For 7 crystals of space group P6_3mc, the volume per atom and formation energy given below were obtained from SevenNet-0 calculations performed with SevenNet. The mean atomic mass listed in the table follows from the composition and requires no calculation.

```
crystal  volume per atom (Å³)  formation energy (eV/atom)  mean atomic mass (u)
MgSe                    26.99                      -1.255                  51.6
CuGeSN                  19.53                       0.589                  45.6
NaSnN                   18.01                      -0.067                  51.9
ZrSi2C3                 12.32                      -0.129                  30.6
HfSi2C3                 12.12                      -0.190                  45.1
TiSi2C3                 11.27                      -0.264                  23.3
Si2GeC3                 11.08                      -0.044                  27.5
```

The data suggest that the mean atomic mass is generally higher in crystals whose volume per atom is larger. One departure from the trend involves MgSe and NaSnN: MgSe has the larger volume per atom of the two (26.99 Å³ versus 18.01 Å³) but the lower mean atomic mass (51.6 u versus 51.9 u). The 4 crystals that contain carbon have a mean volume per atom of 11.70 Å³, compared with 21.51 Å³ for the remainder.